## A table of computed band gap and electron affinity for films that contain nitrogen

Computed values of the band gap and electron affinity are given for 11 films that contain nitrogen. We used PBEsol within VASP 6.6.1.

```
crystal          crystal structure    film  band gap (eV)  electron affinity (eV)
LiSiNO(100)                 Pca2_1  13.0 Å          3.625                     2.4
AlBN2(11-20)                  P3m1   7.1 Å          2.469                     2.5
MgSiN2(100)                 Pna2_1  13.2 Å          2.270                     2.6
Ga2PN(11-20)                  P3m1   3.5 Å          2.248                     3.3
ScGaN2(11-20)                 P3m1   6.7 Å          2.009                     2.5
NbNO(100)                   I4_1md   3.9 Å          1.847                     5.0
ScAlGaN3(11-20)               P3m1   8.1 Å          1.841                     2.7
NaTaN2(11-20)                 R-3m   6.2 Å          1.486                     2.4
AlGaInN3(010)                   Cm  14.7 Å          1.243                     4.1
Li2SnN2(10-11)               P-3m1  10.0 Å          0.775                     2.3
InN(10-10)                wurtzite   6.1 Å          0.622                     4.6
```

No systematic dependence of the band gap on the electron affinity appears in these data. The electron affinity reaches its maximum of 5.0 eV for NbNO(100). Its minimum, 2.3 eV, belongs to Li2SnN2(10-11).